## Table of minimum optical phonon frequency, band gap and formation energy for crystals that contain magnesium

The table below lists the minimum optical phonon frequency, band gap and formation energy of 8 crystals that contain magnesium, calculated with PBEsol in SIESTA.

```
crystal       structure  min. optical phonon at Γ (cm⁻¹)  band gap (eV)  formation energy (eV/atom)
Mg2Sb      antifluorite                           160.70            0.0                       -0.12
MgSiAs2            R-3m                           115.79            0.0                       -0.18
KMg2Ga            F-43m                            94.73            0.0                        0.14
MgZn2HgO4          P3m1                           -36.90            0.0                       -1.61
MgSnS2           P4/mmm                            98.06            0.0                       -0.95
MgPb            WC type                            85.16            0.0                       -0.05
MgCdO2              R3m                            84.23            0.7                       -1.85
MgZnF4             Cmmm                            53.86            5.0                       -3.03
```

A higher formation energy mostly goes with a smaller band gap in this table. Reading down the formation energy column, the highest value is that of KMg2Ga, 0.14 eV/atom, and the lowest value is that of MgZnF4, -3.03 eV/atom.

The band gaps from PBEsol are usually below the measured ones. The table of phonon frequencies should be read with one convention in mind: a negative value marks an imaginary frequency. Where such a value occurs, the structure is not stable in this form.